Using r2SCAN in the unnamed plane-wave code, we obtain the electron affinity, ionisation energy and minimum direct gap of 9 films that contain oxygen. The table below lists the results. We use crystal structures that were relaxed beforehand with PBE.

```
crystal         crystal structure    film  electron affinity (eV)  ionisation energy (eV)  minimum direct gap (eV)
TiWO5(100)                 Pmn2_1   3.8 Å                   4.226                    7.29                      3.1
NaNbO3(10-11)                 R-3  13.4 Å                   2.579                    6.84                      4.4
Al2O3(100)                   Pbcn  10.6 Å                   1.756                    6.41                      4.7
Sr2ZrHfO6(100)               I4/m   8.7 Å                   1.967                    6.10                      4.2
YTaPb2O6(010)                Amm2   6.2 Å                   2.019                    5.79                      3.8
BaAu2PbO4(010)               C2/m   7.6 Å                   4.673                    5.01                      0.3
ZrO2(010)                  P2_1/c   5.2 Å                   1.338                    4.02                      2.7
HfWO4(100)                    P-1  10.0 Å                   3.278                    3.51                      0.4
Sr4As2O(100)               I4/mmm   4.9 Å                   1.802                    2.75                      0.9
```

The ionisation energy is highest for TiWO5(100), at 7.29 eV, and lowest for Sr4As2O(100), at 2.75 eV. On the whole, the minimum direct gap rises with the ionisation energy, with some exceptions. Compared with Al2O3(100), TiWO5(100) has a higher ionisation energy, 7.29 eV against 6.41 eV, but a minimum direct gap that is smaller, 3.1 eV against 4.7 eV.